# Films with (11-20) faces, with calculated density of states near the Fermi level, maximum atomic spin moment and work function

Calculations with PBEsol in SIESTA 5.4.2 gave the density of states near the Fermi level, maximum atomic spin moment and work function of the 10 films with (11-20) faces listed here. The geometries used here came from an earlier relaxation with PBE.

\begin{tabular}{lrrrrr}
\hline
crystal & crystal structure & film & DOS within 0.2 eV of the Fermi level (states/eV per atom) & max. spin moment of an atom (μB) & work function (eV) \\
\hline
NiPd(11-20) & R-3m & 5.4 Å & 1.88 & 1.0 & 4.55 \\
AlCoAg(11-20) & P3m1 & 5.6 Å & 0.96 & 1.6 & 4.03 \\
CoNiRu(11-20) & P3m1 & 5.2 Å & 1.72 & 1.8 & 4.29 \\
CoCu(11-20) & WC type & 7.5 Å & 1.14 & 1.9 & 4.17 \\
FeSb(11-20) & NiAs type & 4.0 Å & 1.43 & 2.2 & 4.35 \\
Fe3Co2Ni(11-20) & P-3m1 & 8.0 Å & 0.86 & 3.0 & 4.59 \\
FePd(11-20) & R-3m & 8.1 Å & 0.89 & 3.2 & 4.27 \\
MnCoGe(11-20) & P6\_3/mmc & 8.2 Å & 0.87 & 3.2 & 4.55 \\
TiMnSbAs(11-20) & P3m1 & 7.5 Å & 0.71 & 3.7 & 4.42 \\
MnCoS2(11-20) & R-3m & 5.3 Å & 0.72 & 3.9 & 4.27 \\
\hline
\end{tabular}

The maximum atomic spin moment ranged from 1.0 μB for NiPd(11-20) to 3.9 μB for MnCoS2(11-20). A higher density of states near the Fermi level mostly went together with a smaller maximum atomic spin moment. Compared with AlCoAg(11-20), FeSb(11-20) had a higher density of states near the Fermi level, 1.43 states/eV per atom against 0.96 states/eV per atom, but a larger maximum atomic spin moment, 2.2 μB against 1.6 μB, contrary to the tendency.